I ran PBEsol calculations in GPAW for 11 films with (001) faces, and the table gives the resulting work function and maximum atomic spin moment. Before these calculations, the structures were relaxed with a different method, PBE.

\begin{tabular}{lrrrr}
\hline
crystal & crystal structure & film & work function (eV) & max. spin moment of an atom (μB) \\
\hline
Fe2NiO3(001) & – & 13 Å, Fe at the surface & 3.975 & 3.59 \\
Fe(001) & bcc & 14.2 Å & 3.994 & 2.88 \\
Fe3Co2(001) & – & 9 Å, Co at the surface & 4.086 & 2.42 \\
In3Fe2(001) & – & 12 Å, Fe at the surface & 3.861 & 2.30 \\
Co2Pd3(001) & – & 10 Å, Co at the surface & 4.537 & 2.07 \\
FeB(001) & Pnma & 6.0 Å & 4.634 & 2.00 \\
Ta2Fe(001) & – & 10 Å, Fe at the surface & 4.337 & 1.94 \\
Co(001) & Fd-3m & 7.6 Å & 3.585 & 1.87 \\
Sr2CrO4(001) & I4/mmm & 6.4 Å & 2.638 & 1.76 \\
Ni(001) & fcc & 8.8 Å & 5.026 & 0.78 \\
Ti2In3(001) & – & 12 Å, Ti at the surface & 3.782 & 0.70 \\
\hline
\end{tabular}

Comparing the maximum atomic spin moment with the work function across the table, no consistent relation emerges. Of the crystals listed, 6 contain iron. Their mean maximum atomic spin moment is 2.52 μB, while the others have a mean of 1.44 μB. Of the crystals listed, Fe2NiO3(001) has the largest maximum atomic spin moment, at 3.59 μB, while Ti2In3(001) has the smallest, at 0.70 μB.